In the table, 7 crystals that contain lanthanum are given with their minimum direct gap and mean nearest-neighbour distance, which were obtained from MS2 calculations in GPAW. No calculation is needed for the mean atomic mass, which is given by the formula.

| crystal | structure | minimum direct gap (eV) | mean nearest-neighbour distance (Å) | mean atomic mass (u) |
|---|---|---|---|---|
| RbLaSe2 | R-3m | 2.9 | 3.146 | 95.58 |
| KLaSe2 | R-3m | 2.9 | 3.105 | 83.99 |
| NaLaSe2 | R-3m | 2.9 | 3.026 | 79.96 |
| LaAlAsP | P3m1 | 0.9 | 2.553 | 67.95 |
| LaH2F | P6/mmm | 2.9 | 2.364 | 39.98 |
| LaAgO2 | R-3m | 3.0 | 2.130 | 69.69 |
| LaBe2N2Cl | P-6m2 | 1.7 | 2.049 | 36.73 |

The mean nearest-neighbour distance of RbLaSe2, 3.146 Å, is the largest value in the table. At the other end, 2.049 Å is obtained for LaBe2N2Cl. When the crystals are compared by mean nearest-neighbour distance, those with the larger values are mostly found to have a higher mean atomic mass too. An exception is found for LaAlAsP and LaAgO2: the mean nearest-neighbour distance of LaAlAsP is larger (2.553 Å against 2.130 Å), yet its mean atomic mass is lower (67.95 u against 69.69 u). The mean nearest-neighbour distance increases at every step down the group in the series NaLaSe2 3.026 Å, KLaSe2 3.105 Å, RbLaSe2 3.146 Å.